# Young's modulus and mean nearest-neighbour distance across crystals that contain aluminium

Here 8 crystals that contain aluminium appear with their Young's modulus and mean nearest-neighbour distance, each computed with PBEsol using GPAW 26.7.0.

\begin{tabular}{lrr}
\hline
crystal & Young's modulus (GPa) & mean nearest-neighbour distance (Å) \\
\hline
Al2FeRh (Heusler) & 290.18 & 2.529 \\
TiAlCu (I4mm) & 175.04 & 2.590 \\
AlCu2Au (Pmmm) & 108.62 & 2.590 \\
LuAlIn2 (P4/mmm) & 97.49 & 3.093 \\
Al3Cu (P-3m1) & 96.95 & 2.647 \\
LiAlSn (half-Heusler) & 80.42 & 2.766 \\
AlTlSe2 (I4/mcm) & 43.86 & 2.609 \\
NaMg2AlSe4 (I-42m) & 31.00 & 2.493 \\
\hline
\end{tabular}

Of all entries, Al2FeRh reaches the highest Young's modulus (290.18 GPa), while NaMg2AlSe4 stays at the lowest (31.00 GPa). Sorting by the Young's modulus leaves the mean nearest-neighbour distance without any clear pattern.